Listed are 15 crystals of space group Pm with their formation energy and mean nearest-neighbour distance, all computed at the PBE level in VASP.

| crystal | formation energy (eV/atom) | mean nearest-neighbour distance (Å) |
|---|---|---|
| AlCuAg4 | 0.003 | 2.762 |
| Na2SbH2I | -0.392 | 2.294 |
| Zr5Hf3Si8 | -0.896 | 2.601 |
| Zr2Ta2Si3Ge | -0.366 | 2.651 |
| AlGaIn6Sb4As4 | -0.184 | 2.669 |
| MgCdCu2O4 | -1.064 | 2.002 |
| Zr4HfTi2NbSi8 | -0.827 | 2.561 |
| Si3Pb3Sb8 | 0.220 | 2.756 |
| ZnCd3Se2S2 | -0.627 | 2.514 |
| Ba2Ca2Li3MgZn4 | -0.111 | 3.032 |
| NiCuAg4Sn2 | 0.041 | 2.802 |
| Cu9Ag3Sn4 | 0.036 | 2.685 |
| TaNb2CN2 | -0.895 | 2.101 |
| ZrHfTi2N2 | -1.248 | 2.149 |
| ZrTiSiGe | -0.751 | 2.595 |

The mean nearest-neighbour distance ranges from 2.002 Å for MgCdCu2O4 to 3.032 Å for Ba2Ca2Li3MgZn4. Mean nearest-neighbour distance and formation energy tend to rise together: a larger mean nearest-neighbour distance mostly means a higher formation energy. Against this, Zr5Hf3Si8 has a larger mean nearest-neighbour distance than Na2SbH2I (2.601 Å against 2.294 Å) but a lower formation energy (-0.896 eV/atom against -0.392 eV/atom).